## Table of minimum direct gaps for crystals that contain zinc

We consider 17 crystals that contain zinc. Their minimum direct gaps were computed in VASP at the LAK level and are listed below. A prior relaxation with PBEsol provided the crystal structures. Unlike the other columns, the mean atomic mass requires no calculation. The formula determines it.

```
crystal	structure	minimum direct gap (eV)	mean atomic mass (u)
ZnHgSe2	P3m1	0.596	106
ZnCdTeSe	P3m1	0.604	96
Zn3CdO4	P3m1	0.734	47
Zn3CdHg2Te6	Cm	0.900	123
ScZn2Te3F	P-6m2	0.996	83
ZnCdSe2	P-4m2	1.780	84
InGaZnO4	R3m	1.955	45
ZnCd3S4	P-43m	2.206	66
ZnSe	wurtzite	2.475	72
Zn2SeS	P3m1	2.606	60
ZnGeN2	Pna2_1	2.612	42
MgZnO2	P-4m2	2.715	30
Mg2Zn3SeS4	R3m	2.775	45
VZn2AsO7	C2/m	2.927	34
ZnS	wurtzite	3.399	49
Mg3ZnO4	Pmmm	4.526	25
Mg5ZnO6	Cmmm	5.002	24
```

- At the top of the range lies Mg5ZnO6, with a minimum direct gap of 5.002 eV. At the bottom lies ZnHgSe2, with 0.596 eV.
- On the whole, the minimum direct gap is smaller where the mean atomic mass is higher. This is a tendency, not a law.
- Not every pair follows this. ZnSe has a mean atomic mass of 72 u, and Zn3CdO4 one of 47 u. The minimum direct gap of ZnSe is larger, however, at 2.475 eV compared with 0.734 eV.
- Another exception appears when ZnS is compared with ZnGeN2. ZnS has a higher mean atomic mass (49 u against 42 u). Its minimum direct gap is still larger (3.399 eV against 2.612 eV).
- The mean minimum direct gap is 3.754 eV among the 4 crystals that contain magnesium. It is 1.830 eV among all other entries.

The results say nothing about whether every crystal here can be made. Several may exist only on paper.